On the elastic constant C44, maximum zone-centre phonon frequency without LO shift, Poisson's ratio and volume per atom of crystals of two elements

The table below lists the elastic constant C44, maximum zone-centre phonon frequency without LO shift, Poisson's ratio and volume per atom of 9 crystals of two elements. All values were calculated with PBEsol using Quantum ESPRESSO.

| crystal | C44 (GPa) | max. phonon at Γ, no LO shift (cm⁻¹) | Poisson's ratio | volume per atom (Å³) |
|---|---|---|---|---|
| AgCl (zinc blende) | 3.8 | 144 | 0.471 | 25.516 |
| MgO (zinc blende) | 79.7 | 494 | 0.331 | 11.977 |
| MgAg (CsCl type) | 56.1 | 210 | 0.310 | 17.676 |
| V3Pt (Pm-3n) | 87.1 | 296 | 0.307 | 13.404 |
| NbRu3 (Cu3Au type) | 187.2 | 210 | 0.293 | 14.257 |
| SrSi2 (P4_132) | 47.0 | 419 | 0.290 | 22.765 |
| Ti3Al (P6_3/mmc) | 60.0 | 322 | 0.288 | 16.128 |
| SiSn (P-6m2) | 27.7 | 438 | 0.248 | 26.869 |
| CO2 (P4_32_12) | 195.6 | 1239 | 0.112 | 7.551 |

At one end of the range lies CO2, with an elastic constant C44 of 195.6 GPa, and at the other end lies AgCl, with an elastic constant C44 of 3.8 GPa. Crystals with a higher elastic constant C44 tend to have a smaller volume per atom. Comparison of NbRu3 with MgO shows a departure from this pattern. The elastic constant C44 of NbRu3 is higher (187.2 GPa compared with 79.7 GPa), whereas its volume per atom is larger (14.257 Å³ compared with 11.977 Å³).